### Results for crystals that contain selenium: effective electron mass and density

For 12 crystals that contain selenium, the effective electron mass and density were calculated with PBE, using GPAW. The values are collected below.

```
crystal,electron mass (mₑ),density (g/cm³)
MgZnSeS (Pmm2),0.17,3.57
MgZn2SeS2 (I-4m2),0.17,3.71
Ca3Te2Se (P-6m2),0.51,4.07
Mg3Cd3Te2SeS3 (P31m),0.15,4.08
MgZn4CdSe2S4 (C222),0.15,4.18
Sc2Se3 (R-3c),1.09,4.43
Cs2TeSe2 (Cmc2_1),0.53,4.45
Ga2In2SeS3 (Pm),0.48,4.54
MgTiSe3 (R-3),1.04,4.55
YAgSe2 (P3m1),0.16,5.22
Na3Ag3Au2Se4 (Cm),0.45,5.65
CdPbSe2 (P3m1),0.36,5.74
```

With a density of 4.54 g/cm³ for Ga2In2SeS3 and 4.55 g/cm³ for MgTiSe3, the two are close in density. Their effective electron masses, 0.48 mₑ and 1.04 mₑ, are not. Knowing the density of a crystal in this set says little about its effective electron mass. The 5 crystals that contain sulfur have a mean effective electron mass of 0.22 mₑ, the others one of 0.59 mₑ. Some of these crystals exist only on paper. Calculations like these do not show which of them can be made.